## Calculated maximum atomic spin moments of crystals of three elements

Below are the maximum atomic spin moments of 10 crystals of three elements. These were computed, not measured. We used HSEsol as run in the unnamed plane-wave code. A prior relaxation with rVV10 supplied the crystal structures. We did not calculate the mean atomic mass. We read it off the chemical formula.

| crystal | max. spin moment of an atom (μB) | mean atomic mass (u) |
|---|---|---|
| FeBrCl (P3m1) | 3.648 | 57.07 |
| V2Ge2Te5 (P3m1) | 2.682 | 98.35 |
| ReSbBr (P-6m2) | 2.287 | 129.29 |
| VPtTe4 (P2/m) | 1.946 | 126.07 |
| CdNiCl4 (C2/m) | 1.688 | 52.15 |
| Zr2MoSe6 (C2/m) | 1.547 | 83.58 |
| Co2CCl2 (P-3m1) | 1.466 | 40.16 |
| MoSn2Se6 (C2/m) | 1.363 | 89.69 |
| NbVS4 (P-6m2) | 1.112 | 45.35 |
| ReMoTe4 (P-6m2) | 0.939 | 132.09 |

Mean atomic mass and maximum atomic spin moment showed no clear relation in this table. The largest maximum atomic spin moment belonged to FeBrCl. It came to 3.648 μB. The smallest belonged to ReMoTe4, at 0.939 μB. The mean maximum atomic spin moment was 1.283 μB for the 3 crystals that contain molybdenum. It was 2.118 μB for all other crystals.